The table lists the densities of states at the Fermi level of 8 crystals that contain carbon, calculated with PBEsol in Quantum ESPRESSO 7.5. The mean atomic mass is not a calculated result. It follows from the formula.

```
crystal	DOS at the Fermi level (states/eV per atom)	mean atomic mass (u)
Al2CS (R-3m)	0.03	24.51
Ti4Al2PC (P-3m1)	0.57	36.05
MoSiC2 (P-4m2)	0.68	37.01
Ga2CS (R-3m)	0.32	45.88
In2CS (R-3m)	0.25	68.43
Ta4C3N (Fmm2)	0.62	96.73
TaWC2 (R-3m)	0.37	97.20
Tl2CS (R-3m)	0.56	113.21
```

No clear trend connects the mean atomic mass with the density of states at the Fermi level here. Crystals that contain sulfur (4 of them) average 0.29 states/eV per atom in density of states at the Fermi level, compared with 0.56 states/eV per atom for the remaining entries.